Films that contain gallium: calculated minimum direct gap and ionisation energy

What follows is a table of 6 films that contain gallium with their minimum direct gap and ionisation energy. None of the values is measured. All were calculated at the PBEsol level using VASP. The geometry of each crystal comes from an earlier relaxation with LDA.

| crystal | crystal structure | film | minimum direct gap (eV) | ionisation energy (eV) |
|---|---|---|---|---|
| InGaZnO4(11-20) | R3m | 8.2 Å | 1.6 | 5.994 |
| Ga2InAs3(100) | Imm2 | 6.1 Å | 0.7 | 4.958 |
| GaInN2(11-20) | P3m1 | 8.3 Å | 0.8 | 5.382 |
| GaAs(110) | Pa-3 | 12.2 Å | 0.2 | 4.596 |
| AlGaInAs3(11-20) | P3m1 | 8.1 Å | 1.3 | 5.102 |
| Al2GaP3(11-20) | P3m1 | 9.6 Å | 1.1 | 5.570 |

The ionisation energy and the minimum direct gap tend to move together. A higher ionisation energy usually comes with a larger minimum direct gap, but not in every case. The tendency does not always hold. For GaInN2(11-20) the ionisation energy is 5.382 eV, for AlGaInAs3(11-20) it is 5.102 eV. The minimum direct gap of GaInN2(11-20) is 0.8 eV, which is smaller than the 1.3 eV of AlGaInAs3(11-20).